The table lists the mean nearest-neighbour distance, maximum atomic spin moment and density of 12 crystals of four elements. All values were calculated with BLYP in SIESTA 5.4.2.

| crystal | mean nearest-neighbour distance (Å) | max. spin moment of an atom (μB) | density (g/cm³) |
|---|---|---|---|
| Cs2MnSnTe4 (Fddd) | 3.13 | 4.56 | 4.24 |
| Rb2NaFeF6 (Fm-3m) | 2.24 | 4.13 | 3.75 |
| Cs2NaFeF6 (Fm-3m) | 2.28 | 4.12 | 4.33 |
| MnCoNiPt (Pmmm) | 2.66 | 3.36 | 11.41 |
| FeCoNiPt (Pmmm) | 2.61 | 2.93 | 11.72 |
| Cs2NaCrF6 (Fm-3m) | 2.25 | 2.75 | 4.34 |
| K2NaCrF6 (Fm-3m) | 2.18 | 2.74 | 2.97 |
| K2VCS (P-6m2) | 2.62 | 1.66 | 2.36 |
| Ti2TaVO8 (Immm) | 2.00 | 1.65 | 5.61 |
| TiHClO (Pmm2) | 1.70 | 1.44 | 3.02 |
| ZnIn4CuO8 (F-43m) | 2.14 | 0.55 | 6.09 |
| AlInCu2F8 (Immm) | 1.98 | 0.08 | 4.10 |

Among these crystals, the maximum atomic spin moment is largest for Cs2MnSnTe4 (4.56 μB). It is smallest for AlInCu2F8 (0.08 μB). In most cases, the crystal with the larger mean nearest-neighbour distance also has the larger maximum atomic spin moment. Compare K2VCS with Rb2NaFeF6. The mean nearest-neighbour distance is larger for K2VCS (2.62 Å against 2.24 Å). The maximum atomic spin moment is smaller for K2VCS (1.66 μB against 4.13 μB). This runs against the tendency. Compare K2NaCrF6 with ZnIn4CuO8. Their mean nearest-neighbour distance is close, at 2.18 Å and 2.14 Å. Their maximum atomic spin moment is clearly different, at 2.74 μB and 0.55 μB. The 3 crystals that contain caesium have a mean maximum atomic spin moment of 3.81 μB. The remaining crystals have a mean of 2.06 μB. BLYP usually gives volumes slightly larger than measured. Its densities are therefore slightly too low.